I ran PBE calculations in GPAW 26.7.0 with local orbitals for 17 crystals of three elements and collected their band gaps in the table below. Structure relaxation was done earlier, with PBEsol. The mean atomic mass column comes straight from the formula, not from the calculations.

```
crystal                    band gap (eV)  mean atomic mass (u)
TaW2N3 (P-3m1)                     0.000                  98.4
InMo4Se8 (F-43m)                   0.000                  87.0
ZrSiTe (P4/nmm)                    0.000                  82.3
Ga4As3P (I-42m)                    0.875                  66.8
Ga2AsP (R3m)                       1.066                  61.3
PbTiO3 (cubic perovskite)          1.487                  60.6
Cu2BrCl (Pmc2_1)                   0.376                  60.6
HfSiC2 (P6_3mc)                    1.009                  57.6
AlBiO3 (R3m)                       2.520                  56.8
RbNbO3 (Amm2)                      2.046                  45.3
HfSi2O6 (C222)                     5.012                  36.7
Si3GeC2 (Cm)                       0.000                  30.2
CaCS3 (R-3c)                       1.405                  29.7
ScAlO3 (R3c)                       4.663                  24.0
TiSi3C4 (P3m1)                     1.109                  22.5
Al2CO (P-6m2)                      1.804                  20.5
NaNO3 (R-3c)                       3.003                  17.0
```

- I split the table: the 7 crystals that contain oxygen average 2.934 eV in band gap, the remaining ones 0.584 eV.
- On the whole, the band gap is smaller where the mean atomic mass is higher.
- Ga2AsP and Si3GeC2 go against this. Ga2AsP has the higher mean atomic mass of the two, 61.3 u compared with 30.2 u, but its band gap, 1.066 eV, is larger than the 0.000 eV of Si3GeC2.